HSE06@PBE calculations in GPAW 26.7.0 gave the electron affinity, ionisation energy and band gap listed here for 16 sheets that contain phosphorus. Relaxation of the structures was done earlier with PBE+D3(BJ), not with the method used here.

| crystal | form | electron affinity (eV) | ionisation energy (eV) | band gap (eV) |
|---|---|---|---|---|
| NbInP2Br2 | single layer | 5.152 | 5.995 | 0.84 |
| AsPO4 | 3 layers | 4.172 | 10.040 | 5.87 |
| ZrP2H2O6 | single layer | 1.471 | 7.892 | 6.42 |
| AsPS3 | single layer | 3.380 | 6.394 | 3.01 |
| SiGe2P3 | 2 layers | 3.840 | 5.252 | 1.41 |
| LiPH2O2 | single layer | 0.680 | 7.491 | 6.81 |
| SiGeP2 | single layer | 3.649 | 6.035 | 2.39 |
| ZnPS3 | 2 layers | 3.434 | 6.704 | 3.27 |
| SiP | 2 layers | 3.677 | 5.789 | 2.11 |
| SnP2S6 | 2 layers | 4.734 | 6.858 | 2.12 |
| Pd3P2S8 | single layer | 4.380 | 7.346 | 2.97 |
| GeP | single layer | 3.613 | 5.961 | 2.35 |
| Al2PCl | 2 layers | 5.152 | 6.398 | 1.25 |
| AlB3P2N2 | single layer | 3.260 | 5.941 | 2.68 |
| In2PBr | single layer | 5.150 | 5.785 | 0.64 |
| SiGe5P6 | 2 layers | 3.869 | 5.213 | 1.34 |

A larger band gap tends to go with a smaller electron affinity. One exception is AsPO4 compared with GeP: a larger band gap (5.87 eV against 2.35 eV), but a larger electron affinity (4.172 eV against 3.613 eV). Mean electron affinity: 2.108 eV for the 3 crystals that contain oxygen, 4.099 eV for the others.